### Crystals of space group R3m: elastic constant C12 and formation energy

The table lists the calculated elastic constant C12 and formation energy of 14 crystals of space group R3m, obtained with MACE-MPA-0 in MACE.

```
crystal     C12 (GPa)  formation energy (eV/atom)
GeSnTeS         24.28                      -0.244
NaAgBrCl        24.76                      -1.139
Mn2TeSe         27.85                      -0.269
KSe3Cl          49.46                      -0.452
Al5Sb2P3        51.51                      -0.371
CoAuSe2         53.31                      -0.015
GaB6P7          67.43                      -0.299
CsLuBr2Cl2      68.16                      -2.051
Ca2MgZn2O5      70.32                      -2.262
B7Sb3P4         87.18                       0.102
CoNiSi2Sb2      97.03                      -0.067
ZrRuSn2O6      107.86                      -1.793
TaNb3CN3       317.80                      -0.870
InBN2          329.50                       0.138
```

Elastic constant C12 and formation energy are not clearly related in these crystals. The mean formation energy is -0.020 eV/atom for the 3 crystals that contain boron and -0.867 eV/atom for the remainder. The elastic constant C12 of GaB6P7 (67.43 GPa) is close to that of CsLuBr2Cl2 (68.16 GPa), while the formation energy is -0.299 eV/atom and -2.051 eV/atom respectively. Among these crystals the formation energy is highest for InBN2 (0.138 eV/atom) and lowest for Ca2MgZn2O5 (-2.262 eV/atom).